This record gives calculated electron mean free path at 300 K, product of resistivity and mean free path, electron–phonon coupling constant and basal-plane phonon-limited resistivity at 300 K for 11 crystals of space group I4/mmm. The calculations were run in the unnamed plane-wave code with r2SCAN.

| crystal | electron mean free path at 300 K (nm) | resistivity × mean free path (×10⁻¹⁶ Ω m²) | electron–phonon coupling λ | basal-plane phonon-limited resistivity at 300 K (μΩ cm) |
|---|---|---|---|---|
| Cu3Pd | 41.5 | 8.693 | 0.11 | 2.3 |
| TaW2 | 25.3 | 10.196 | 0.17 | 4.0 |
| Pt2Rh | 3.8 | 3.560 | 0.66 | 11.2 |
| TaAs2 | 5.2 | 7.564 | 0.97 | 16.9 |
| Au3Pd | 44.3 | 10.396 | 0.13 | 2.6 |
| VNi3 | 9.8 | 12.084 | 0.19 | 13.9 |
| CuPd3 | 10.4 | 7.675 | 0.41 | 12.7 |
| Ta3Nb2 | 2.7 | 4.373 | 1.17 | 17.2 |
| InAu3 | 8.3 | 9.623 | 0.64 | 11.4 |
| CuPt3 | 5.0 | 7.697 | 0.57 | 21.3 |
| Ag3Pd | 63.0 | 10.498 | 0.09 | 1.8 |

The largest product of resistivity and mean free path in the table belonged to VNi3, at 12.084 ×10⁻¹⁶ Ω m², and the smallest to Pt2Rh, at 3.560 ×10⁻¹⁶ Ω m². A larger electron–phonon coupling constant mostly went together with a smaller product of resistivity and mean free path. The trend did not hold for VNi3 compared with Cu3Pd. Although VNi3 had the larger electron–phonon coupling constant (0.19 versus 0.11), its product of resistivity and mean free path (12.084 ×10⁻¹⁶ Ω m²) was larger than that of Cu3Pd (8.693 ×10⁻¹⁶ Ω m²). Replacing one element by the next one down its group did not change the product of resistivity and mean free path in one direction (Cu3Pd 8.693 ×10⁻¹⁶ Ω m², Ag3Pd 10.498 ×10⁻¹⁶ Ω m², Au3Pd 10.396 ×10⁻¹⁶ Ω m²).